The following values of the densities of states near the Fermi level refer to 12 crystals of space group P3m1 and were obtained from PBEsol calculations performed with FLEUR. The crystal structures had been relaxed with r2SCAN before these calculations were performed. The mean atomic mass in the table is not a result of the calculations but follows directly from the chemical formula.

```
crystal     DOS within 0.2 eV of the Fermi level (states/eV per atom)  mean atomic mass (u)
CoCuAgIr                                                        0.946                105.64
Hf3Nb3C4                                                        0.620                 86.22
Nb2MoCN2                                                        0.530                 53.63
In2Cu3Ag                                                        0.328                 88.02
In3NiPd                                                         0.319                101.91
Al2Cu3Ag                                                        0.310                 58.75
Ga2Cu3Ag                                                        0.296                 72.99
CuAg                                                            0.293                 85.71
Zr3HfCN3                                                        0.271                 63.27
In3NiCu                                                         0.228                 93.34
Al2GaBiAs2                                                      0.045                 80.42
Ga3Sb2As                                                        0.039                 87.94
```

No consistent relation between the mean atomic mass and the density of states near the Fermi level can be seen in these data. In the series Al2Cu3Ag 0.310 states/eV per atom, Ga2Cu3Ag 0.296 states/eV per atom, In2Cu3Ag 0.328 states/eV per atom, in which one element is replaced by the next member of its group, the density of states near the Fermi level does not change in one direction throughout. Of the crystals listed, 3 contain gallium. Their density of states near the Fermi level averages 0.127 states/eV per atom, while the remaining crystals average 0.427 states/eV per atom.